Crystals of three elements: effective electron mass and minimum direct gap

The table holds calculated effective electron mass and minimum direct gap. It covers 8 crystals of three elements. The calculations used rSCAN in GPAW.

\begin{tabular}{lrr}
\hline
crystal & electron mass (mₑ) & minimum direct gap (eV) \\
\hline
NaLi7O4 (P-43m) & 0.64 & 5.18 \\
YGaO3 (cubic perovskite) & 0.52 & 3.91 \\
KYS2 (R-3m) & 0.57 & 3.43 \\
LaTaO4 (P-4m2) & 0.85 & 3.07 \\
B3AsP2 (P3m1) & 0.30 & 2.93 \\
MgZn2Se3 (P3m1) & 0.15 & 2.09 \\
MgZn2O3 (P3m1) & 0.25 & 1.79 \\
Ga2AsP (Cm) & 0.09 & 1.53 \\
\hline
\end{tabular}

LaTaO4 has the largest effective electron mass in the table, 0.85 mₑ. Ga2AsP has the smallest effective electron mass, 0.09 mₑ. As a rule, the effective electron mass is larger where the minimum direct gap is larger. The rule is not strict. An exception: YGaO3 has a larger minimum direct gap than LaTaO4 (3.91 eV against 3.07 eV). Its effective electron mass is smaller all the same (0.52 mₑ against 0.85 mₑ).